# Results for crystals that contain nickel: Young's modulus, maximum atomic spin moment and Poisson's ratio

Listed below are 12 crystals that contain nickel with their Young's modulus, maximum atomic spin moment and Poisson's ratio. All values were computed with PBE using VASP.

```
crystal      structure  Young's modulus (GPa)  max. spin moment of an atom (μB)  Poisson's ratio
CsRbNi2Cl6       P-6m2                     16                               1.5            0.324
Na2NiO2         I4/mmm                     22                               1.3            0.382
FeNi2Si        Heusler                     80                               2.7            0.430
NiF2          P4_2/mnm                    109                               1.6            0.335
Ni2PtTeO6           R3                    127                               1.5            0.354
Fe2Ni           I4/mmm                    135                               2.5            0.361
NiCu            P4/mmm                    166                               0.6            0.335
Ni3Au       Cu3Au type                    180                               0.5            0.331
AlNi3       Cu3Au type                    222                               0.3            0.295
FeNi3       Cu3Au type                    249                               2.9            0.290
NiRh3       Cu3Au type                    319                               0.8            0.272
NiIr3       Cu3Au type                    392                               0.7            0.283
```

The Young's modulus ranges from 16 GPa for CsRbNi2Cl6 to 392 GPa for NiIr3. The Poisson's ratio and the Young's modulus broadly move in opposite directions across the table. Compare Fe2Ni and CsRbNi2Cl6. The Poisson's ratio is higher for Fe2Ni (0.361) than for CsRbNi2Cl6 (0.324), while the Young's modulus is higher for Fe2Ni (135 GPa) than for CsRbNi2Cl6 (16 GPa).